**Table of mean nearest-neighbour distance and formation energy: crystals of space group P-6m2**

For 11 crystals of space group P-6m2 we have calculated the mean nearest-neighbour distance and formation energy with PET-OMat-S, and the runs were done in UPET. The results are tabulated below.

| crystal | mean nearest-neighbour distance (Å) | formation energy (eV/atom) |
|---|---|---|
| V2CuAuTe4 | 2.58 | -0.099 |
| Hf2Mo2CN3 | 2.24 | -0.800 |
| Cu7Ag | 2.39 | 0.270 |
| Ta3CN2 | 2.23 | -0.948 |
| LaCuAg | 2.85 | -0.243 |
| RuBC | 1.92 | 0.532 |
| Al7Ni | 2.69 | -0.083 |
| Al6CoPt | 2.48 | -0.456 |
| PtRu5 | 2.64 | 0.006 |
| BaAlPt | 2.87 | -0.734 |
| Al2Ru3 | 2.43 | -0.100 |

Of the crystals listed, RuBC has the highest formation energy, at 0.532 eV/atom, whilst Ta3CN2 has the lowest, at -0.948 eV/atom. Sorting by formation energy does not bring the mean nearest-neighbour distance into any recognisable order here. Mean formation energy: 0.146 eV/atom for the 3 crystals that contain ruthenium, -0.387 eV/atom for all the others.